Crystals that contain sodium: band gaps

Calculations with HSE06@PBE in GPAW gave the band gaps of 7 crystals that contain sodium shown in the table. All structures had been relaxed beforehand using PBEsol. Mean atomic masses are obtained from the formulas and are independent of the calculations.

```
crystal           structure  mean atomic mass (u)  band gap (eV)
NaNO3                  R-3c                  17.0            5.2
NaC                I4_1/acd                  17.5            4.6
NaNbO3     cubic perovskite                  32.8            3.5
NaBrF2                 R-3m                  35.2            4.3
Na2TaNbO6              Pmm2                  41.6            3.9
KNaTaNbO6               R3m                  43.2            4.0
NaAuO                  Cmme                  78.7            3.1
```

Band gap ranges from 3.1 eV for NaAuO to 5.2 eV for NaNO3. The data show a general tendency for mean atomic mass to fall as band gap rises. KNaTaNbO6 departs from the tendency relative to NaNbO3: band gap 4.0 eV against 3.5 eV, mean atomic mass 43.2 u against 32.8 u. Its mean atomic mass is thus higher although its band gap is larger.